# Table of ionisation energy and mean nearest-neighbour distance: films with (110) faces

Below are ionisation energy and mean nearest-neighbour distance of 14 films with (110) faces, all computed with PBE in VASP 6.6.1.

| crystal | crystal structure | film | ionisation energy (eV) | mean nearest-neighbour distance (Å) |
|---|---|---|---|---|
| SiO2(110) | I-42d | 8.9 Å | 8.16 | 1.5974 |
| TaAlO4(110) | I4_1md | 4.6 Å | 8.00 | 1.8478 |
| AgPS3(110) | C2/m | 5.7 Å | 5.69 | 2.1195 |
| CdO(110) | zinc blende | 5.5 Å | 5.59 | 2.1416 |
| Na2HgO2(110) | I4/mmm | 9.8 Å | 4.82 | 2.1451 |
| Ba2YTaO6(110) | Fm-3m | 9.0 Å | 5.24 | 2.1598 |
| AlP(110) | zinc blende | 17.4 Å | 5.71 | 2.3651 |
| AlAs(110) | zinc blende | 18.2 Å | 5.31 | 2.4689 |
| ScCoTe(110) | half-Heusler | 8.6 Å | 3.53 | 2.5053 |
| In3SbP2(110) | – | 13 Å, Sb at the surface | 4.28 | 2.5915 |
| Li3Sb(110) | Fm-3m | 9.3 Å | 3.80 | 2.7178 |
| ZrGeTe4(110) | Cmc2_1 | 11.5 Å | 4.72 | 2.7473 |
| InSb(110) | zinc blende | 7.0 Å | 4.60 | 2.8686 |
| SrCa2BiP(110) | P4/mmm | 6.1 Å | 3.82 | 2.9150 |

A larger mean nearest-neighbour distance tends to go with a lower ionisation energy. InSb(110) and ScCoTe(110) break the pattern. The mean nearest-neighbour distance of InSb(110) is larger (2.8686 Å against 2.5053 Å), but its ionisation energy is higher (4.60 eV against 3.53 eV). The 5 crystals that contain oxygen have a mean ionisation energy of 6.36 eV. The others average 4.61 eV. The highest ionisation energy belongs to SiO2(110) (8.16 eV), the lowest to ScCoTe(110) (3.53 eV).